For this entry we calculated the distance to the site's neighbours, change in volume per atom and substitution energy of 9 bismuth-doped crystals, using MACE-MPA-0 as implemented in MACE.

```
crystal     crystal structure                      defect  mean distance to neighbours (Å)  change in volume (%)  substitution energy (eV)
Nb2CN                    R-3m  Bi-doped, cell of 28 atoms                           2.4806                  3.85                      5.39
SiS2                    I-42d  Bi-doped, cell of 48 atoms                           2.6368                  3.51                      2.29
CoCl2                   I-42d  Bi-doped, cell of 30 atoms                           2.6417                  3.91                     -0.42
Ga2CuAsSe2              I-4m2  Bi-doped, cell of 30 atoms                           2.6886                  2.16                      1.67
ZnAlGaS4                  I-4  Bi-doped, cell of 35 atoms                           2.7271                  3.32                      2.13
Ga2TeS2                I4_1md  Bi-doped, cell of 40 atoms                           2.7543                 -0.28                      0.99
Sc2S3                    Fddd  Bi-doped, cell of 40 atoms                           2.9533                  1.77                      3.41
SnPbTeS                   R3m  Bi-doped, cell of 28 atoms                           3.2472                  0.89                      1.18
K5Te3                    I4/m  Bi-doped, cell of 32 atoms                           3.8084                  2.08                      2.40
```

Crystals with a larger change in volume per atom tend to have a smaller distance to the site's neighbours, though this is a tendency and not a strict rule. Take Bi-doped K5Te3 (change in volume per atom 2.08 %, distance to the site's neighbours 3.8084 Å) and Bi-doped Ga2TeS2 (change in volume per atom -0.28 %, distance to the site's neighbours 2.7543 Å). The first has the larger change in volume per atom, but its distance to the site's neighbours is larger, which goes against the trend. The largest change in volume per atom belongs to Bi-doped CoCl2, with 3.91 %, and the smallest change in volume per atom to Bi-doped Ga2TeS2, with -0.28 %.

The defect energies refer to neutral defects, with atoms exchanged with the pure elements.